Crystals that contain fluorine and their calculated band gap and maximum atomic spin moment

The table below collects the band gap and maximum atomic spin moment of 8 crystals that contain fluorine, all of which were calculated at the AM05 level with SIESTA. The geometries entering these calculations stem from an earlier relaxation with PBEsol. Band gaps obtained with AM05 generally fall below the measured values.

\begin{tabular}{lrrr}
\hline
crystal & structure & band gap (eV) & max. spin moment of an atom (μB) \\
\hline
BaMnF6 & R-3m & 2.10 & 2.61 \\
BaSrMn2F12 & R-3m & 2.07 & 2.61 \\
SrMnF6 & R-3m & 2.03 & 2.61 \\
CrF3 & R-3c & 0.85 & 2.76 \\
FeCuPt2F12 & P-1 & 0.00 & 3.90 \\
Ba2Mn2Se2OF2 & I4/mmm & 0.00 & 4.31 \\
CaNiF3 & cubic perovskite & 0.00 & 1.10 \\
TiOF & R-3m & 0.00 & 0.91 \\
\hline
\end{tabular}

TiOF has the smallest maximum atomic spin moment in the table, 0.91 μB, whereas that of Ba2Mn2Se2OF2, 4.31 μB, is the largest. Knowing the maximum atomic spin moment of a crystal in this set says little about its band gap, since the two vary without any evident pattern.